Table of lattice parameter a, density and band gap: crystals of space group I-43m

The table below lists the lattice parameter a, density and band gap of 6 crystals of space group I-43m, as calculated with PBE in SIESTA. The mean atomic mass is not a result of the calculations. It follows directly from the chemical formula. Volumes calculated with PBE tend to be slightly larger than measured ones, which makes the densities slightly too low.

```
crystal   a (Å)  density (g/cm³)  band gap (eV)  mean atomic mass (u)
Na3NbS4    7.20            2.580          1.760                 36.26
Na3SbS4    7.27            2.759          1.624                 39.87
Na3TaS4    7.20            3.359          2.171                 47.27
NbTl3Se4   8.09            6.421          2.124                127.74
VTl3Se4    7.96            6.461          1.541                122.50
TaTl3Se4   8.10            6.943          2.270                138.75
```

As a rule, though not always, the crystals whose lattice parameter a is larger are also those whose mean atomic mass is higher. Not every pair fits, however. For Na3SbS4 and Na3TaS4 the lattice parameter a is 7.27 Å and 7.20 Å, and the mean atomic mass is 39.87 u and 47.27 u, so the larger lattice parameter a here goes with the lower mean atomic mass.